Table of maximum zone-centre phonon frequency without LO shift, volume per atom and Fermi velocity for crystals that contain rhodium

All 9 crystals that contain rhodium in the table were run through GPAW with r2SCAN to obtain their maximum zone-centre phonon frequency without LO shift, volume per atom and Fermi velocity.

```
crystal	max. phonon at Γ, no LO shift (cm⁻¹)	volume per atom (Å³)	mean Fermi velocity (×10⁵ m/s)
YRh (CsCl type)	145.65	20.023	5.2
NbRh3 (Cu3Au type)	222.93	14.602	5.5
Al2Rh (antifluorite)	307.68	16.629	8.4
LiIn2Rh (Heusler)	332.99	16.954	9.5
Al2CoRh (Heusler)	351.32	12.418	4.0
Al3Rh (Cu3Au type)	375.92	14.303	6.6
Al2RhIr (P4/mmm)	425.30	13.430	4.7
Li2GaRh (F-43m)	436.10	13.204	8.2
LiAl2Rh (Heusler)	463.42	13.570	8.5
```

Looking down the maximum zone-centre phonon frequency without LO shift column, the values run from 145.65 cm⁻¹ for YRh to 463.42 cm⁻¹ for LiAl2Rh. There is a general tendency for a larger volume per atom to come with a lower maximum zone-centre phonon frequency without LO shift. Not every pair follows the tendency. The volume per atom of LiAl2Rh is larger than that of Al2CoRh (13.570 Å³ versus 12.418 Å³), while its maximum zone-centre phonon frequency without LO shift of 463.42 cm⁻¹ is higher than the 351.32 cm⁻¹ of Al2CoRh. Those that contain lithium, 3 in number, average a maximum zone-centre phonon frequency without LO shift of 410.84 cm⁻¹. For the other crystals the mean is 304.80 cm⁻¹.